# Computed lattice parameter a, band gap and effective electron mass across crystals of space group F-43m that contain oxygen

Calculations with LDA in GPAW give the lattice parameter a, band gap and effective electron mass shown here. The set holds 7 crystals of space group F-43m that contain oxygen.

```
crystal	a (Å)	band gap (eV)	electron mass (mₑ)
MgSc4ZnO8	8.6060	3.627	0.60
BaCaScTaO6	8.0193	3.086	0.52
BaSrZrTiO6	8.0120	2.409	0.56
BaSrZnMoO6	7.8914	2.083	1.44
TiSiO4	7.8692	4.196	3.28
BaSrTaAlO6	7.7989	3.637	0.76
BeMoO4	7.7017	4.204	3.47
```

Lattice parameter a spans from 7.7017 Å for BeMoO4 to 8.6060 Å for MgSc4ZnO8. So MgSc4ZnO8 has the largest lattice parameter a and BeMoO4 the smallest lattice parameter a. Crystals with a larger lattice parameter a mostly have a smaller effective electron mass. The trend is not strict. Not every crystal fits. MgSc4ZnO8 has a larger lattice parameter a than BaCaScTaO6 (8.6060 Å against 8.0193 Å), but a larger effective electron mass (0.60 mₑ against 0.52 mₑ).